Here we collect 10 films with (100) faces that contain silicon together with their surface energy and density of states near the Fermi level. Every value was calculated with LDA, using Quantum ESPRESSO.

```
crystal         crystal structure    film  surface energy (J/m²)  DOS within 0.2 eV of the Fermi level (states/eV per atom)
TiTaSi4(100)                 Pmma   5.3 Å                   1.85                                                        0.4
TiSi(100)                    Pnma   9.6 Å                   2.75                                                        0.6
NiSi(100)                    Pnma   7.6 Å                   2.57                                                        0.5
LiZrSiP(100)               P4/nmm   5.3 Å                   2.21                                                        0.7
Si2Ge2SnC(100)               Imm2   5.6 Å                   1.29                                                        0.3
Si3Ge2C(100)                I-4m2   7.2 Å                   1.12                                                        0.2
WMoSi4(100)                  C2/m   3.9 Å                   2.71                                                        1.2
Pt2SiGe(100)               Pmn2_1   7.2 Å                   1.66                                                        0.4
HfTiSi3Ge(100)                 C2   6.4 Å                   1.98                                                        0.6
Hf2Si(100)                 I4/mcm  12.9 Å                   2.93                                                        0.6
```

The density of states near the Fermi level ranges from 0.2 states/eV per atom for Si3Ge2C(100) up to 1.2 states/eV per atom for WMoSi4(100). On the whole, the density of states near the Fermi level is higher where the surface energy is higher, although this is a tendency and not a strict rule.

TiSi(100) and LiZrSiP(100) go against the tendency. Although the surface energy of TiSi(100) is higher (2.75 J/m² versus 2.21 J/m²), its density of states near the Fermi level is lower than that of LiZrSiP(100) (0.6 states/eV per atom versus 0.7 states/eV per atom). Take TiSi(100) and WMoSi4(100): their surface energies (2.75 J/m² and 2.71 J/m²) are close, while their densities of states near the Fermi level (0.6 states/eV per atom and 1.2 states/eV per atom) are clearly apart. The mean density of states near the Fermi level is 0.4 states/eV per atom for the 4 crystals that contain germanium and 0.7 states/eV per atom for all the others.